# Table of computed distance to the site's neighbours, substitution energy and change in volume per atom for indium-doped crystals

Calculations with PET-OMat-S in UPET provided the distance to the site's neighbours, substitution energy and change in volume per atom of the 7 indium-doped crystals collected in the following table.

| crystal | crystal structure | defect | mean distance to neighbours (Å) | substitution energy (eV) | change in volume (%) |
|---|---|---|---|---|---|
| CdPt3 | Cu3Au type | In-doped, cell of 32 atoms | 2.8518 | -0.7 | 0.1 |
| CdSe | zinc blende | In-doped, cell of 32 atoms | 2.6645 | 0.3 | 0.5 |
| CaMg2Bi2 | P-3m1 | In-doped, cell of 30 atoms | 3.0451 | 0.9 | 0.8 |
| Si7Ge | Cm | In-doped, cell of 32 atoms | 2.5319 | 1.3 | 1.7 |
| SiGe | wurtzite | In-doped, cell of 36 atoms | 2.5894 | 0.8 | 1.7 |
| ScAuSi | P-6m2 | In-doped, cell of 24 atoms | 2.6301 | 1.8 | 2.2 |
| CoSi2 | fluorite | In-doped, cell of 24 atoms | 2.4728 | 1.9 | 4.7 |

The largest distance to the site's neighbours in the table belongs to In-doped CaMg2Bi2, with 3.0451 Å. The smallest distance to the site's neighbours is that of In-doped CoSi2, with 2.4728 Å. As a rule, though with some deviations, the crystals whose change in volume per atom is larger are those whose distance to the site's neighbours is smaller.

One deviation concerns In-doped ScAuSi and In-doped Si7Ge. The change in volume per atom is larger for In-doped ScAuSi, at 2.2 % against 1.7 %, but the distance to the site's neighbours of In-doped ScAuSi, 2.6301 Å, is larger than that of In-doped Si7Ge, 2.5319 Å. Taken as a group, the 4 crystals that contain silicon reach a mean distance to the site's neighbours of 2.5560 Å. The mean for the rest of the table is 2.8538 Å.

The defects are neutral, and their energies correspond to the exchange of atoms with the elements in their pure form.